# Computed ionisation energy, band gap and electron affinity for a set of films that contain selenium

We start with 7 films that contain selenium. Their ionisation energy, band gap and electron affinity were calculated with PBEsol+D3 in GPAW 26.7.0, and the table shows the results. Keep in mind that a different method, PBEsol, was used to relax the crystal structures before these calculations were done.

```
crystal,crystal structure,film,ionisation energy (eV),band gap (eV),electron affinity (eV)
Cu4SeO(110),P-43m,6.6 Å,4.9,0.6,4.350
Bi2SeO2(101),I4/mmm,11.1 Å,4.4,1.3,3.152
MgCd3Se2S2(010),Cm,10.5 Å,6.0,1.7,4.281
In2SeS(100),Pmn2_1,4.0 Å,5.3,1.2,4.081
Bi2TeSe(11-20),R-3m,4.7 Å,4.2,0.2,4.038
Cd2HgTe2Se(11-20),P3m1,9.0 Å,5.3,1.1,4.202
MgSe(110),zinc blende,6.3 Å,6.0,2.6,3.422
```

- Of all the crystals in the table, MgSe(110) has the largest band gap, at 2.6 eV, and Bi2TeSe(11-20) the smallest band gap, at 0.2 eV.
- A larger band gap and a higher ionisation energy tend to go together in these crystals, even if not every crystal fits the pattern.
- Not every pair follows this pattern. Compare Bi2SeO2(101) and Cd2HgTe2Se(11-20): Bi2SeO2(101) has the larger band gap, 1.3 eV to 1.1 eV, and still its ionisation energy, 4.4 eV, is lower than the 5.3 eV of Cd2HgTe2Se(11-20).